**Crystals of space group C222 compared by mean nearest-neighbour distance, formation energy, effective hole mass and effective electron mass**

The table lists the mean nearest-neighbour distance, formation energy, effective hole mass and effective electron mass of 8 crystals of space group C222, calculated with PBEsol in VASP 6.6.1.

```
crystal     mean nearest-neighbour distance (Å)  formation energy (eV/atom)  hole mass (mₑ)  electron mass (mₑ)
SnC2O6                                     1.44                       -0.92             2.3                0.65
ZnBe2H6                                    1.45                        0.04             1.1                0.54
Al6AsP5                                    2.38                       -0.55             0.3                0.31
Y2Sc5InN8                                  2.24                       -1.70             0.4                0.23
Zn3Te2S                                    2.45                       -0.49             0.2                0.11
Al6BiSbAs4                                 2.52                       -0.25             0.2                0.10
MgCdHgTe3                                  2.80                       -0.44             0.2                0.06
In6AsP5                                    2.55                       -0.20             0.1                0.03
```

MgCdHgTe3 and SnC2O6 mark the two ends of the range in mean nearest-neighbour distance, with 2.80 Å and 1.44 Å. In general, the mean nearest-neighbour distance decreases as the effective electron mass increases, though not in every case. Compare Al6AsP5 and Y2Sc5InN8. With 0.31 mₑ, the effective electron mass of Al6AsP5 is larger than the 0.23 mₑ of Y2Sc5InN8, yet its mean nearest-neighbour distance, 2.38 Å, is larger than 2.24 Å.